Calculated density, net spin moment per atom and mean nearest-neighbour distance of crystals that contain manganese

For 8 crystals that contain manganese, the density, net spin moment per atom and mean nearest-neighbour distance were computed with PBEsol, using VASP 6.6.1. The results are given in the table. The mean atomic mass is included for reference. It is fixed by the formula, not computed.

| crystal | structure | density (g/cm³) | mean atomic mass (u) | net moment per atom (μB) | mean nearest-neighbour distance (Å) |
|---|---|---|---|---|---|
| MnGeTeSe | R3m | 6.26 | 83.5 | 1.2 | 2.7521 |
| KNaMn2Fe2As4 | Cmm2 | 5.30 | 58.3 | 0.6 | 2.5189 |
| TiMnCo2 | Heusler | 7.71 | 55.2 | 1.2 | 2.4895 |
| Mn9Ni2Pt | P4/mmm | 10.02 | 67.2 | 0.2 | 2.4705 |
| MnPt5 | Cmmm | 19.41 | 171.7 | 0.8 | 2.7117 |
| MnSeO4 | Cmcm | 4.20 | 33.0 | 0.8 | 1.7369 |
| MnS2 | Pa-3 | 4.92 | 39.7 | 0.3 | 2.2547 |
| MnSe2 | Pa-3 | 7.25 | 71.0 | 0.3 | 2.3991 |

Of all the crystals listed, MnGeTeSe has the largest mean nearest-neighbour distance, at 2.7521 Å. The smallest value belongs to MnSeO4, at 1.7369 Å. The mean nearest-neighbour distance and the mean atomic mass tend to go together in this table: a larger mean nearest-neighbour distance usually comes with a higher mean atomic mass. The trend does not hold for KNaMn2Fe2As4 and MnSe2. The mean nearest-neighbour distance is 2.5189 Å for KNaMn2Fe2As4 and 2.3991 Å for MnSe2, while the mean atomic mass is 58.3 u and 71.0 u respectively, so the mean atomic mass of KNaMn2Fe2As4 is lower. With mean nearest-neighbour distances of 2.7521 Å and 2.7117 Å, MnGeTeSe and MnPt5 are hardly different in this respect. Their mean atomic masses, 83.5 u and 171.7 u, are clearly apart.